# Crystals of space group P6_3mc: lattice parameter a and band gap

The table below lists the lattice parameter a and band gap of 9 crystals of space group P6_3mc, as calculated with PW91 in SIESTA.

\begin{tabular}{lrr}
\hline
crystal & a (Å) & band gap (eV) \\
\hline
MgS & 4.07 & 3.31 \\
Al2GaN3 & 3.16 & 3.09 \\
MgZn2O3 & 3.29 & 1.49 \\
CdS & 4.21 & 1.17 \\
TiAlWC & 3.03 & 0.00 \\
LuCdGe & 4.74 & 0.00 \\
LuPdGe & 4.39 & 0.00 \\
LuAuGe & 4.45 & 0.00 \\
TiRuWC & 2.97 & 0.00 \\
\hline
\end{tabular}

Among the crystals in the table, LuCdGe has the largest lattice parameter a, at 4.74 Å, while TiRuWC has the smallest, at 2.97 Å. The band gap and the lattice parameter a show no evident connection across these crystals. Those 3 crystals in the table that contain germanium average 4.53 Å in lattice parameter a, while the others average 3.46 Å.